# Point defects in crystals that contain vanadium: calculated maximum atomic spin moment and gap between filled and empty levels

For each of the 6 point defects in crystals that contain vanadium below, the maximum atomic spin moment and gap between filled and empty levels were calculated with PBE+U, using SIESTA 5.4.2. The crystal structures were relaxed beforehand with PBE.

| crystal | crystal structure | defect | max. spin moment of an atom (μB) | gap between filled and empty levels (eV) |
|---|---|---|---|---|
| NbVO5 | Cm | Hf-doped, cell of 28 atoms | 0.25 | 0.00 |
| BiVO4 | I4_1/amd | V vacancy, cell of 35 atoms | 0.28 | 0.00 |
| V2Zn3O8 | Cmce | Al-doped, cell of 26 atoms | 0.33 | 0.00 |
| V2ZnO6 | C2 | Hf-doped, cell of 36 atoms | 0.39 | 0.09 |
| Ti3VO8 | Pm | Cl-doped, cell of 24 atoms | 1.80 | 0.94 |
| VCr2AlO6 | R3 | Sn-doped, cell of 40 atoms | 3.06 | 0.38 |

As a rule, though not always, a larger maximum atomic spin moment comes with a larger gap between filled and empty levels. Compare Sn-doped VCr2AlO6 and Cl-doped Ti3VO8: the maximum atomic spin moment is larger for Sn-doped VCr2AlO6 (3.06 μB as opposed to 1.80 μB), yet the gap between filled and empty levels of Sn-doped VCr2AlO6 is smaller, at 0.38 eV against 0.94 eV. In terms of maximum atomic spin moment, Sn-doped VCr2AlO6 comes top with 3.06 μB and Hf-doped NbVO5 bottom with 0.25 μB.